Calculated values of formation energy, mean nearest-neighbour distance and density, crystals of three elements

The table lists the formation energy, mean nearest-neighbour distance and density of 7 crystals of three elements, calculated with PBEsol in VASP. No calculation is needed for the mean atomic mass, which is fixed by the formula.

| crystal | structure | mean atomic mass (u) | formation energy (eV/atom) | mean nearest-neighbour distance (Å) | density (g/cm³) |
|---|---|---|---|---|---|
| Ti5C2N3 | R-3m | 31 | -1.5568 | 2.11 | 5.3 |
| Cr3FeS8 | R-3 | 39 | -0.5804 | 2.27 | 4.6 |
| CuAgSe | P4/nmm | 83 | -0.0459 | 2.61 | 8.2 |
| Li9SbAs2 | Immm | 28 | -0.6784 | 2.66 | 3.1 |
| CsScCl3 | cubic perovskite | 57 | -2.0042 | 2.75 | 3.6 |
| GaAu4Sn | R3 | 163 | -0.0625 | 2.78 | 14.6 |
| Sn3Se2S | I4/mmm | 91 | -0.4416 | 2.91 | 5.9 |

The mean nearest-neighbour distance ranges from 2.11 Å for Ti5C2N3 to 2.91 Å for Sn3Se2S. The mean nearest-neighbour distance mostly increases along with the mean atomic mass, with some exceptions. The tendency does not hold for Cr3FeS8 and Li9SbAs2. Although Cr3FeS8 has a higher mean atomic mass (39 u against 28 u), its mean nearest-neighbour distance is smaller (2.27 Å against 2.66 Å).